Here are 15 crystals that contain tin, each with its minimum optical phonon frequency and longitudinal speed of sound as calculated by PET-OMat-S. The calculations were run in UPET 0.3.1.

```
crystal	structure	min. optical phonon at Γ (cm⁻¹)	longitudinal speed of sound (km/s)
In4NiAuSn4	C2	40	3.0
NdSn2Pb	P4/mmm	58	2.8
Sn3P4	P6_3/m	-114	3.8
Cu2AuSn	P4/mmm	39	3.4
MgSnN2	P3m1	129	6.2
Sn3N4	I-43d	80	4.8
GeSnC6	P-42m	187	8.4
Pd3Sn2Sb2	Cm	54	3.7
HfTiSnN3	I4mm	93	5.5
CuSn2	fluorite	99	3.5
BaSnO3	cubic perovskite	118	6.0
LuPtSn2	P4/mmm	32	3.4
Hf5SnN6	C2/m	75	5.2
Fe5SnN6	C2/m	88	6.6
WSnS4	P-4m2	52	4.1
```

- Crystals with a higher longitudinal speed of sound tend to have a higher minimum optical phonon frequency as well.
- One exception is Sn3P4. Its longitudinal speed of sound of 3.8 km/s is higher than the 2.8 km/s of NdSn2Pb, but its minimum optical phonon frequency, at −114 cm⁻¹, is lower than that of NdSn2Pb, at 58 cm⁻¹.
- Of the crystals in the table, 5 contain nitrogen. Their mean longitudinal speed of sound is 5.7 km/s, against 4.2 km/s for the others.

In the table of phonon frequencies, a negative number marks an imaginary frequency. Such a value means that the structure is not stable in the form shown.